Films with (101) faces: surface energy and mean nearest-neighbour distance

For 10 films with (101) faces, I ran PET-OMat-S calculations in UPET and collected the surface energy and mean nearest-neighbour distance in the table below.

```
crystal        crystal structure    film  surface energy (J/m²)  mean nearest-neighbour distance (Å)
AlIn(101)                 P4/mmm  10.3 Å                    0.3                                2.957
AuPt(101)                 P4/mmm   9.1 Å                    1.2                                2.739
WSi2(101)                 I4/mmm  14.9 Å                    2.1                                2.586
BaMn2As2(101)             I4/mmm   7.5 Å                    0.8                                2.564
Al2Cu(101)                I4/mcm   5.7 Å                    1.1                                2.492
BaMn2P2(101)              I4/mmm  10.8 Å                    1.1                                2.455
KNi2S2(101)               I4/mmm   7.3 Å                    0.2                                2.395
ZnIr2B2(101)              I4/mmm   8.7 Å                    1.9                                2.183
Ni2B(101)                 I4/mcm   6.5 Å                    2.3                                2.025
YVO4(101)                 I4_1/a   4.6 Å                    0.6                                1.817
```

Of all entries, AlIn(101) has the largest mean nearest-neighbour distance (2.957 Å), while the mean nearest-neighbour distance of YVO4(101) is smallest (1.817 Å). In this table the mean nearest-neighbour distance and the surface energy show no clear relation. A close match in mean nearest-neighbour distance does not mean a close surface energy. WSi2(101) and BaMn2As2(101) have 2.586 Å and 2.564 Å, but 2.1 J/m² and 0.8 J/m².